Calculated surface energy, mean nearest-neighbour distance and density of states near the Fermi level of films with (10-10) faces

The surface energy, mean nearest-neighbour distance and density of states near the Fermi level shown below were computed for 10 films with (10-10) faces using PBEsol in GPAW.

```
crystal,crystal structure,film,surface energy (J/m²),mean nearest-neighbour distance (Å),DOS within 0.2 eV of the Fermi level (states/eV per atom)
PdTe(10-10),NiAs type,10.8 Å,0.569,2.7291,0.5
LiTlGe(10-10),P6_3mc,15.6 Å,0.507,2.7417,0.2
ZrTa2C3(10-10),P-3m1,8.3 Å,3.957,2.0874,0.3
In(10-10),hcp,14.5 Å,0.412,3.1991,0.5
WMoGe2(10-10),P-3m1,5.4 Å,1.651,2.5890,0.6
Co2Cu(10-10),P-3m1,8.5 Å,2.614,2.3862,0.9
MoN(10-10),NiAs type,5.0 Å,1.124,2.0649,0.6
NbN(10-10),NiAs type,10.2 Å,2.613,2.1472,0.5
Li5Mg(10-10),P-62m,18.3 Å,0.549,3.0069,0.5
Li2Mg3Au(10-10),P-3m1,8.0 Å,0.893,2.7669,0.4
```

A larger mean nearest-neighbour distance generally goes along with a lower surface energy in this set. Not every pair follows this pattern. Although Co2Cu(10-10) has a larger mean nearest-neighbour distance than MoN(10-10), 2.3862 Å versus 2.0649 Å, its surface energy of 2.614 J/m² is higher than that of MoN(10-10), which is 1.124 J/m². For the 3 entries that contain lithium, the mean surface energy comes to 0.650 J/m². The other entries average 1.849 J/m².